**Density of states near the Fermi level and formation energy of crystals that contain carbon**

The table lists the density of states near the Fermi level and formation energy of 10 crystals that contain carbon, calculated with PBEsol in VASP. Mean atomic masses were taken from the formulas and did not come from the calculations.

| crystal | mean atomic mass (u) | DOS within 0.2 eV of the Fermi level (states/eV per atom) | formation energy (eV/atom) |
|---|---|---|---|
| ErHfC4 (Pmmm) | 65.63 | 0.867 | 0.1372 |
| V4GeSnC4 (Imm2) | 44.32 | 0.692 | 0.4555 |
| Ta3C2 (P6_3/mmc) | 113.37 | 0.577 | −0.3836 |
| MoSi2C3 (Imm2) | 31.36 | 0.463 | 0.2425 |
| TiTa2SiC2 (I4mm) | 76.98 | 0.260 | −0.4481 |
| Ti2TaC3 (P-3m1) | 52.12 | 0.257 | −0.8774 |
| Si3Sn2C3 (R3m) | 44.71 | 0.238 | 1.1322 |
| Na6CS (R-3m) | 22.75 | 0.161 | 0.2457 |
| Hf4TiC5 (R-3m) | 82.19 | 0.150 | −0.9845 |
| GeSnC3 (Cm) | 45.47 | 0.059 | 1.0134 |

ErHfC4 had the highest density of states near the Fermi level in the table (0.867 states/eV per atom), and GeSnC3 had the lowest density of states near the Fermi level (0.059 states/eV per atom). The mean atomic mass showed no clear dependence on density of states near the Fermi level across the table.